I calculated the lattice parameter a, formation energy and density of states near the Fermi level of 9 crystals of space group I4/mmm that contain oxygen with PBEsol, using the unnamed code, and the values are collected below. The mean atomic mass requires no calculation beyond the formula itself.

```
crystal     mean atomic mass (u)  a (Å)  formation energy (eV/atom)  DOS within 0.2 eV of the Fermi level (states/eV per atom)
La2CuO4                    57.91   3.96                      -2.684                                                       0.13
Ce2CuO4                    58.25   3.92                      -2.720                                                       1.34
Ca2CuCl2O2                 35.23   3.82                      -2.133                                                       0.12
Nd2NiO4                    58.74   3.83                      -2.692                                                       1.88
Y2CuO4                     43.62   3.82                      -2.765                                                       0.10
Lu2CuO4                    68.21   3.78                      -2.690                                                       0.10
Sc2CuO4                    31.06   3.68                      -2.607                                                       0.09
Gd2CuO4                    63.15   3.85                      -2.711                                                       0.11
Nd2CuO4                    59.43   3.89                      -2.665                                                       1.69
```

- The lattice parameter a ranges from 3.68 Å for Sc2CuO4 to 3.96 Å for La2CuO4.
- Crystals with a larger lattice parameter a mostly have a higher density of states near the Fermi level as well.
- One exception is La2CuO4: its lattice parameter a is larger than that of Nd2NiO4 (3.96 Å against 3.83 Å), yet its density of states near the Fermi level is lower (0.13 states/eV per atom against 1.88 states/eV per atom).
- Nd2NiO4 and Y2CuO4 have nearly the same lattice parameter a (3.83 Å and 3.82 Å) but clearly different densities of states near the Fermi level (1.88 states/eV per atom and 0.10 states/eV per atom).
- The series Sc2CuO4 3.68 Å, Y2CuO4 3.82 Å, La2CuO4 3.96 Å changes a single element down its group, and the lattice parameter a rises step by step.